Crystals of four elements: mean nearest-neighbour distance, effective electron mass and formation energy

For this part of the report, 11 crystals of four elements were calculated with PBEsol in VASP, and their mean nearest-neighbour distance, effective electron mass and formation energy are given in the table.

| crystal | structure | mean nearest-neighbour distance (Å) | electron mass (mₑ) | formation energy (eV/atom) |
|---|---|---|---|---|
| CaLiAlF6 | P-31c | 1.8880 | 0.58 | -3.607 |
| Zr2HfTiO8 | R-3m | 2.1256 | 2.10 | -3.380 |
| LaTaPb2O6 | Fm-3m | 2.2231 | 0.28 | -2.244 |
| Cs2YAgCl6 | P4/mmm | 2.7671 | 0.70 | -1.855 |
| AlGaCu2O4 | R-3m | 1.8751 | 0.54 | -1.773 |
| YScInN3 | C2/m | 2.2689 | 0.39 | -1.231 |
| Y2ScIn3N6 | C2 | 2.3021 | 0.17 | -0.880 |
| LiGaSeS | P2/m | 2.5412 | 0.51 | -0.830 |
| ZnCd3SeS3 | R3m | 2.4242 | 0.11 | -0.633 |
| Cd4TeSeS2 | P-4m2 | 2.5899 | 0.06 | -0.520 |
| Al4InSb2As3 | R3m | 2.5376 | 0.08 | -0.225 |

- Crystals with a higher formation energy tended to have a smaller effective electron mass.
- An exception to this was AlGaCu2O4: its formation energy (-1.773 eV/atom) was higher than that of LaTaPb2O6 (-2.244 eV/atom), but its effective electron mass (0.54 mₑ) was larger than that of LaTaPb2O6 (0.28 mₑ).
- Of all the crystals in the table, Al4InSb2As3 had the highest formation energy (-0.225 eV/atom), and CaLiAlF6 had the lowest formation energy (-3.607 eV/atom).
- Splitting the table into the 3 crystals that contain oxygen and the rest gave a mean formation energy of -2.466 eV/atom for the first group and -1.223 eV/atom for the second.